Crystals that contain aluminium: calculated Young's modulus, volume per atom and longitudinal speed of sound

Using SevenNet 0.13.0 with SevenNet-0, the Young's modulus, volume per atom and longitudinal speed of sound were calculated for 11 crystals that contain aluminium, and the table below presents them side by side.

```
crystal	structure	Young's modulus (GPa)	volume per atom (Å³)	longitudinal speed of sound (km/s)
SrZrAl2O6	P4/mmm	276.79	10.4	8.11
GdY3Al4O12	Pm	248.48	10.5	7.42
MgAl3GaCdO8	R3m	170.77	10.6	7.41
AlCuW2O8	P2	122.17	10.9	5.42
AlGa2N3	P3m1	237.36	11.4	7.82
Al2CoRh	P4/mmm	143.98	12.7	6.03
NbMnAlCo	F-43m	156.37	13.4	6.04
AlInCo2Cu2	P3m1	112.17	13.9	4.92
Al4AgRhRu2	R-3m	116.61	14.1	5.48
TiTaNbAl9	Fmm2	73.10	16.0	5.61
Nb6AlSb	F4_132	167.91	18.3	5.74
```

- A general trend links the two properties, in that a higher longitudinal speed of sound usually comes with a higher Young's modulus.
- Compare TiTaNbAl9 with AlCuW2O8: TiTaNbAl9 has the higher longitudinal speed of sound, 5.61 km/s against 5.42 km/s, while its Young's modulus of 73.10 GPa is lower than the 122.17 GPa of AlCuW2O8.
- If we separate out the 4 crystals that contain oxygen, their mean Young's modulus is 204.55 GPa, while the others average 143.93 GPa.
- The two ends of the table in Young's modulus are SrZrAl2O6, with 276.79 GPa, and TiTaNbAl9, with 73.10 GPa, the former having the highest Young's modulus and the latter the lowest Young's modulus.